### Calculated density, linear thermal expansion coefficient at 300 K and shear modulus of crystals that contain nickel

Calculated density, linear thermal expansion coefficient at 300 K and shear modulus are given for 16 crystals that contain nickel. The calculations used PBEsol and were run in VASP.

\begin{tabular}{lrrrr}
\hline
crystal & structure & density (g/cm³) & linear thermal expansion at 300 K (×10⁻⁶/K) & shear modulus (GPa) \\
\hline
GaNi & CsCl type & 9.0 & 16.77 & 48.50 \\
Ni4Si3Ge & R3 & 7.0 & 13.59 & 47.64 \\
AlNiCu2 & P2/m & 7.6 & 12.87 & 48.85 \\
CaNi2P2 & I4/mmm & 5.3 & 12.79 & 81.56 \\
Sc2NiPd & Heusler & 6.4 & 12.63 & 44.69 \\
YNi2 & cubic Laves & 7.8 & 12.06 & 52.76 \\
AlNi & Pmmn & 6.0 & 11.21 & 70.08 \\
Lu3YNi4Sb4 & P-43m & 9.3 & 10.34 & 66.18 \\
Ni3O2 & R-3m & 6.4 & 9.04 & 20.12 \\
ScZrNi4Si4 & Cmmm & 6.0 & 8.93 & 78.92 \\
ZrTi3Ni4Sn4 & P-43m & 7.5 & 8.44 & 74.45 \\
ZrTiNi2Sn2 & P-4m2 & 7.7 & 8.38 & 75.76 \\
ZrHfNi2Sn2 & P-4m2 & 9.4 & 7.98 & 81.85 \\
HfNiGe & half-Heusler & 10.6 & 7.63 & 91.00 \\
NiIr3 & P-6m2 & 19.8 & 7.01 & 135.32 \\
NiRu3 & P-6m2 & 11.8 & 6.75 & 161.35 \\
\hline
\end{tabular}

Of the crystals listed, GaNi has the largest linear thermal expansion coefficient at 300 K, at 16.77 ×10⁻⁶/K, and NiRu3 the smallest, at 6.75 ×10⁻⁶/K. Crystals with a higher shear modulus tend to have a smaller linear thermal expansion coefficient at 300 K, though not in every case. The tendency does not hold for CaNi2P2 compared with Ni3O2. With a higher shear modulus (81.56 GPa, against 20.12 GPa for Ni3O2), CaNi2P2 has a larger linear thermal expansion coefficient at 300 K, 12.79 ×10⁻⁶/K against 9.04 ×10⁻⁶/K. With almost equal shear moduli, 81.56 GPa for CaNi2P2 and 81.85 GPa for ZrHfNi2Sn2, the two crystals differ clearly in linear thermal expansion coefficient at 300 K, at 12.79 ×10⁻⁶/K and 7.98 ×10⁻⁶/K. The mean linear thermal expansion coefficient at 300 K is 8.27 ×10⁻⁶/K over the 3 crystals that contain tin and 10.89 ×10⁻⁶/K over all other entries.

These calculations do not establish whether all of these crystals can be made. Some exist only on paper.